The maximum gap near the Fermi level and maximum atomic spin moment of point defects in crystals that contain antimony

The table lists the calculated maximum gap near the Fermi level and maximum atomic spin moment of 8 point defects in crystals that contain antimony, obtained at the PBE level with GPAW 26.7.0. Before these calculations, the crystal structures had been relaxed with PBEsol.

| crystal | crystal structure | defect | max. gap near the Fermi level (eV) | max. spin moment of an atom (μB) |
|---|---|---|---|---|
| Sb4AsTe4Br | – | Te vacancy (site 2 of 4), sheet, cell of 19 atoms | 0.22 | 0.0 |
| LiZn3SbO6 | R-3c | Pt-doped, cell of 44 atoms | 1.08 | 0.7 |
| BSb | – | Ge-doped, sheet, cell of 32 atoms | 0.46 | 0.1 |
| Na3SbSe4 | I-43m | As-doped, cell of 32 atoms | 0.45 | 0.2 |
| TaV2SbO10 | P4 | V vacancy, cell of 27 atoms | 0.87 | 0.8 |
| GaAlSb2 | R3m | Ti-doped, cell of 28 atoms | 0.47 | 0.7 |
| K2ZrSb2S6 | P-3 | S-on-Sb antisite, cell of 33 atoms | 0.68 | 0.2 |
| Al4SbAs3 | P3m1 | Al vacancy (site 1 of 4), cell of 31 atoms | 0.75 | 0.2 |

The maximum gap near the Fermi level and the maximum atomic spin moment tended to go up together in this table. A counterexample came from the Al vacancy in Al4SbAs3 and Ti-doped GaAlSb2: with 0.75 eV the maximum gap near the Fermi level of the Al vacancy in Al4SbAs3 was larger than the 0.47 eV of Ti-doped GaAlSb2, but its maximum atomic spin moment of 0.2 μB was smaller than 0.7 μB.